For 10 crystals of space group Imma, the volumes per atom were calculated at the PBE level in VASP. The results are tabulated below. The mean atomic mass was not a result of the calculations. It followed from the chemical formula.

\begin{tabular}{lrr}
\hline
crystal & volume per atom (Å³) & mean atomic mass (u) \\
\hline
NaMnFeO4 & 11.378 & 28 \\
SrPbO3 & 15.493 & 69 \\
NbVC2 & 10.216 & 42 \\
ZrVW & 17.624 & 109 \\
ScPdIr & 17.117 & 115 \\
YCoCu & 16.068 & 70 \\
CsPd2F5 & 18.256 & 55 \\
MgAlInO4 & 11.493 & 33 \\
Si2GeN4 & 9.025 & 26 \\
SrTiO3 & 12.227 & 37 \\
\hline
\end{tabular}

The upper end of the volume per atom range was 18.256 Å³, for CsPd2F5. The lower end was 9.025 Å³, for Si2GeN4. In most cases, the crystals with the higher mean atomic mass also showed the larger volume per atom. The trend did not hold for NbVC2 compared with MgAlInO4. Although NbVC2 had the higher mean atomic mass (42 u versus 33 u), its volume per atom (10.216 Å³) was smaller than that of MgAlInO4 (11.493 Å³).